This entry gives elastic constant C44 and volume per atom for 10 crystals of space group F-43m. The values come from PET-OMat-S calculations in UPET.

```
crystal,C44 (GPa),volume per atom (Å³)
MgScTlAg,41.15,21.02
TaMnAlNi,104.75,13.39
LuZnInNi,52.07,17.62
AlCoNiCu,124.61,11.62
Li2InTl,10.13,22.08
TiPd5,61.67,16.13
Ag2AuBi,10.83,21.22
Cu2AgSn,22.17,16.37
MgTi4CoO8,68.33,11.10
Mg2CdSn,13.25,23.81
```

Elastic constant C44 and volume per atom tend to move in opposite directions. Where the elastic constant C44 is higher, the volume per atom is mostly smaller. An example that breaks the trend is MgScTlAg, whose elastic constant C44 of 41.15 GPa is higher than the 22.17 GPa of Cu2AgSn, but whose volume per atom of 21.02 Å³ is larger than the 16.37 Å³ of Cu2AgSn. Volume per atom ranges from 11.10 Å³ for MgTi4CoO8 to 23.81 Å³ for Mg2CdSn.